Using the unnamed code at the PBEsol level, we obtain the elastic constant C11, elastic constant C13, phonon-limited resistivity at 300 K and product of resistivity and mean free path for 8 crystals that contain gallium. The table below summarizes them.

```
crystal    structure  C11 (GPa)  C13 (GPa)  resistivity from phonons at 300 K (μΩ cm)  resistivity × mean free path (×10⁻¹⁶ Ω m²)
Ti2GaCu       I4/mmm     185.29        127                                         23                                       7.741
V2GaC           R-3m     347.54        111                                         20                                      11.952
GaCuAg          P3m1     150.97         80                                          9                                       7.985
Ga2InAsN2       P3m1     170.38         69                                         40                                      54.170
Ti2GaC          R-3m     321.70         69                                         15                                      15.803
CaZn3Ga         I4mm      96.39         55                                         12                                       9.912
BaMgGa3        I-4m2      77.39         32                                         31                                      20.147
BaMgGa        P4/nmm      55.55         18                                         75                                      19.715
```

As a rule, though not without exception, the crystals with the higher elastic constant C11 also show the higher elastic constant C13. Ti2GaC and GaCuAg depart from the trend. With an elastic constant C11 of 321.70 GPa, Ti2GaC exceeds GaCuAg (150.97 GPa), yet the elastic constant C13 of Ti2GaC, 69 GPa, is lower than that of GaCuAg, 80 GPa. Among these crystals, V2GaC has the highest elastic constant C11, 347.54 GPa, and BaMgGa the lowest, 55.55 GPa.